Calculated values of the minimum optical phonon frequency, density and volume per atom for 9 crystals of space group P3m1 are collected in the table. The calculations used PET-OMAD-S in UPET 0.3.1.

| crystal | min. optical phonon at Γ (cm⁻¹) | density (g/cm³) | volume per atom (Å³) |
|---|---|---|---|
| HfNbWC3 | 96.42 | 12.248 | 11.1 |
| Hf2NbCN2 | 103.88 | 11.943 | 11.4 |
| HfNb3Si2C6 | 36.50 | 6.202 | 13.1 |
| GeSn4C | 27.01 | 6.030 | 25.7 |
| InAgSe2 | 24.12 | 5.730 | 27.6 |
| ScGa2N3 | 101.37 | 5.092 | 12.3 |
| Y3Al2BN6 | -294.28 | 4.277 | 13.4 |
| Al2GaBN4 | 128.14 | 4.118 | 9.6 |
| Al5InPN5 | -25.78 | 3.874 | 12.5 |

The minimum optical phonon frequency ranges from -294.28 cm⁻¹ for Y3Al2BN6 to 128.14 cm⁻¹ for Al2GaBN4. In most cases, a crystal with a larger volume per atom has a lower minimum optical phonon frequency. Against this tendency, GeSn4C has a larger volume per atom than Al5InPN5 (25.7 Å³ against 12.5 Å³) and still a higher minimum optical phonon frequency (27.01 cm⁻¹ against -25.78 cm⁻¹). Splitting the table, the 3 crystals that contain aluminium give a mean minimum optical phonon frequency of -63.97 cm⁻¹ and the remaining ones 64.88 cm⁻¹.

Should the phonon table contain a negative frequency, read it as an imaginary frequency. The structure is then not stable in the form that was computed.